Below you'll find the maximum atomic spin moment, formation energy and density of states near the Fermi level of 6 crystals that contain strontium. Everything was calculated in SIESTA 5.4.2 at the AM05 level. The mean atomic mass is fixed by the formula alone and isn't an output of the calculations.

| crystal | structure | max. spin moment of an atom (μB) | mean atomic mass (u) | formation energy (eV/atom) | DOS within 0.2 eV of the Fermi level (states/eV per atom) |
|---|---|---|---|---|---|
| SrCo2As2 | I4/mmm | 0.5 | 71.1 | -0.61 | 0.739 |
| Sr2TaRuO6 | P4/mmm | 0.7 | 55.3 | -2.57 | 0.298 |
| BaSrRu2O6 | Imm2 | 1.1 | 52.3 | -1.88 | 0.568 |
| Sr2HfRuO6 | I4/m | 1.3 | 55.1 | -2.69 | 0.288 |
| SrMnNO2 | P4/mmm | 1.9 | 37.7 | -1.64 | 0.327 |
| SrFeNO2 | P4/mmm | 2.0 | 37.9 | -1.41 | 0.419 |

The highest density of states near the Fermi level in the table belongs to SrCo2As2, at 0.739 states/eV per atom, and the lowest to Sr2HfRuO6, at 0.288 states/eV per atom. Roughly speaking, crystals with a higher density of states near the Fermi level tend to have a higher formation energy too. One exception is BaSrRu2O6 against SrMnNO2: BaSrRu2O6 has the higher density of states near the Fermi level (0.568 states/eV per atom versus 0.327 states/eV per atom), but its formation energy is lower, -1.88 eV/atom versus -1.64 eV/atom.